Using MACE with MACE-MPA-0, we calculated the Young's modulus and elastic constant C44 of 12 crystals of space group P4/mmm, and the results are collected in the table. Mean atomic mass is not a calculated result but follows from the chemical formula.

<table>
<tr><th>crystal</th><th>Young's modulus (GPa)</th><th>C44 (GPa)</th><th>mean atomic mass (u)</th></tr>
<tr><td>KNaAu2</td><td>25.14</td><td>14.05</td><td>114.0</td></tr>
<tr><td>TiVSi2</td><td>121.97</td><td>15.42</td><td>38.7</td></tr>
<tr><td>Re2MoO9</td><td>283.08</td><td>59.33</td><td>51.0</td></tr>
<tr><td>GaNi5P</td><td>189.83</td><td>89.94</td><td>56.3</td></tr>
<tr><td>Ca2NbAlO6</td><td>237.28</td><td>72.06</td><td>29.6</td></tr>
<tr><td>TiNi2W</td><td>188.99</td><td>92.91</td><td>87.3</td></tr>
<tr><td>Ca3AlN3</td><td>103.09</td><td>33.25</td><td>27.0</td></tr>
<tr><td>MnCo6Pt</td><td>239.05</td><td>126.55</td><td>75.5</td></tr>
<tr><td>BaSr2Ru3O9</td><td>157.52</td><td>66.16</td><td>50.7</td></tr>
<tr><td>Co3Pt2W5</td><td>351.31</td><td>153.20</td><td>148.6</td></tr>
<tr><td>Nb2PtRu</td><td>172.43</td><td>71.38</td><td>120.5</td></tr>
<tr><td>Al2CuRh3</td><td>247.48</td><td>117.60</td><td>71.0</td></tr>
</table>

Young's modulus and elastic constant C44 tend to rise together here: where the Young's modulus is higher, the elastic constant C44 is usually higher too. Consider Re2MoO9 and TiNi2W. Although the Young's modulus of Re2MoO9 is higher (283.08 GPa against 188.99 GPa), its elastic constant C44 is lower: 59.33 GPa against 92.91 GPa.